### Calculated net spin moment per atom and volume per atom of crystals that contain zirconium

For 8 crystals that contain zirconium, the net spin moment per atom and volume per atom were calculated with PBE+U, using VASP, and the results are collected in the following table.

```
crystal	net moment per atom (μB)	volume per atom (Å³)
K4Zr3V2O12 (P-3m1)	0.10	14.1
Zr2FeCuF11 (C2/m)	0.27	14.8
ZrFeO3 (R3c)	0.00	12.1
KZr2CoF11 (C2/m)	0.20	15.8
Ca2ZrVO6 (P-1)	0.00	12.3
Zr2FeAuF11 (C2/m)	0.27	15.8
K2ZrMn3F12 (R-3m)	0.28	18.8
ZrMnO3 (R-3)	0.00	12.6
```

Of the crystals in the table, 4 contain oxygen. Their mean net spin moment per atom is 0.03 μB, while that of the remaining crystals is 0.26 μB. A larger volume per atom is, for the most part, accompanied by a larger net spin moment per atom. One departure concerns KZr2CoF11 and Zr2FeCuF11. With a volume per atom of 15.8 Å³, KZr2CoF11 exceeds Zr2FeCuF11 (14.8 Å³), while its net spin moment per atom, at 0.20 μB, is smaller than that of Zr2FeCuF11, at 0.27 μB.

It should be borne in mind that such calculations cannot show whether every one of these crystals can be synthesised. Some are known only on paper.